Table of maximum zone-centre phonon frequency without LO shift, formation energy, mean nearest-neighbour distance and minimum optical phonon frequency for crystals of space group I-4m2 that contain selenium

All entries in the table come from PET-OMat-S calculations in UPET 0.3.1 and give the maximum zone-centre phonon frequency without LO shift, formation energy, mean nearest-neighbour distance and minimum optical phonon frequency of 9 crystals of space group I-4m2 that contain selenium.

| crystal | max. phonon at Γ, no LO shift (cm⁻¹) | formation energy (eV/atom) | mean nearest-neighbour distance (Å) | min. optical phonon at Γ (cm⁻¹) |
|---|---|---|---|---|
| GeBi2Te2Se2 | 140 | -0.1052 | 2.94 | -121.0 |
| InGeBiSe4 | 143 | -0.2488 | 2.83 | -111.7 |
| Ga2GeTe2Se2 | 183 | -0.1528 | 2.68 | -110.1 |
| ScInGeSe4 | 247 | -0.7271 | 2.73 | -67.4 |
| Hg5TeSe2S2 | 224 | -0.1476 | 2.68 | 15.8 |
| MgHg4Se5 | 271 | -0.3997 | 2.68 | 22.1 |
| Sc2AgAsSe2 | 265 | -0.9446 | 2.62 | 26.3 |
| Cd5TeSe2S2 | 251 | -0.5858 | 2.66 | 31.3 |
| Zn5TeSe2S2 | 289 | -0.6800 | 2.45 | 47.2 |

In most cases, the higher the minimum optical phonon frequency, the smaller the mean nearest-neighbour distance. ScInGeSe4 runs against this trend: its minimum optical phonon frequency is higher than that of Ga2GeTe2Se2 (-67.4 cm⁻¹ against -110.1 cm⁻¹), yet its mean nearest-neighbour distance is larger (2.73 Å against 2.68 Å). GeBi2Te2Se2 has the largest mean nearest-neighbour distance (2.94 Å) and Zn5TeSe2S2 the smallest mean nearest-neighbour distance (2.45 Å). A negative frequency in the table marks an imaginary phonon mode. Where one appears, the structure is not stable in this form.